Let me start with what is in the table: 11 point defects in crystals that contain silver and their maximum shift of a host atom and outward shift of the neighbours, each value from a LAMMPS calculation with EAM.

| crystal | crystal structure | defect | max. shift of a host atom (Å) | mean outward shift of neighbours (Å) |
|---|---|---|---|---|
| ZrCu4Ag | F-43m | Zr-on-Cu antisite, cell of 24 atoms | 0.10 | 0.090 |
| AgAu3 | R-3m | Au vacancy (site 1 of 4), cell of 31 atoms | 0.09 | −0.039 |
| AgW3 | P2/m | Ag-on-W antisite (site 2 of 2), cell of 24 atoms | 0.06 | 0.016 |
| Cu3Ag | Cu3Au type | Cu-on-Ag antisite, cell of 32 atoms | 0.06 | −0.062 |
| Ag2Au7 | P-31m | Au vacancy (next to 2 Ag and 10 Au), cell of 26 atoms | 0.06 | −0.023 |
| Ag3Au | P-6m2 | Au vacancy, cell of 35 atoms | 0.06 | −0.021 |
| AgAu2 | P-3m1 | Au vacancy, cell of 26 atoms | 0.05 | −0.023 |
| Ag5Au3 | P-6m2 | Ag vacancy (site 1 of 3), cell of 23 atoms | 0.04 | −0.037 |
| AgAu | WC type | Au-on-Ag antisite, cell of 36 atoms | 0.02 | −0.011 |
| Al3Ag | Cmmm | Al-on-Ag antisite, cell of 32 atoms | 0.01 | −0.005 |
| Al5Ag3 | Amm2 | Al-on-Ag antisite (next to 4 Ag and 8 Al), cell of 32 atoms | 0.01 | −0.005 |

Sorting these crystals by maximum shift of a host atom tells us nothing clear about their outward shift of the neighbours.